For 10 crystals of 5 elements, the mean nearest-neighbour distance and Debye temperature were calculated with r2SCAN+D3(BJ) using the unnamed code. The results are collected in the following table.

```
crystal               mean nearest-neighbour distance (Å)  elastic Debye temperature (K)
Hg3BiSbS2Cl8 (Cm)                                   2.536                          162.8
Zn3Hg3Te2Se3S (P31m)                                2.492                          187.8
Zn2Hg2TeSe2S (R3m)                                  2.491                          188.1
Zn3Hg3TeSe3S2 (P31m)                                2.465                          196.7
Al3In3SbAs3P2 (P31m)                                2.486                          313.6
CuH12C4N20Cl2 (P4nc)                                1.230                          357.2
ZnGaIn3CdO8 (R3m)                                   2.055                          413.8
ZrHfTiGeO8 (P2)                                     1.922                          447.5
Sc3ZnGaCdO8 (R3m)                                   2.032                          517.7
BaSrHfTiO6 (Pmm2)                                   2.114                          533.4
```

Of the crystals in the table, BaSrHfTiO6 has the highest Debye temperature (533.4 K) and Hg3BiSbS2Cl8 the lowest (162.8 K). A larger mean nearest-neighbour distance generally goes together with a lower Debye temperature in this table. BaSrHfTiO6 and CuH12C4N20Cl2 run against this tendency. BaSrHfTiO6 has the larger mean nearest-neighbour distance of the two (2.114 Å against 1.230 Å), yet its Debye temperature is higher (533.4 K against 357.2 K). For the 4 entries that contain sulfur, the Debye temperature averages 183.8 K. The remaining entries average 430.5 K.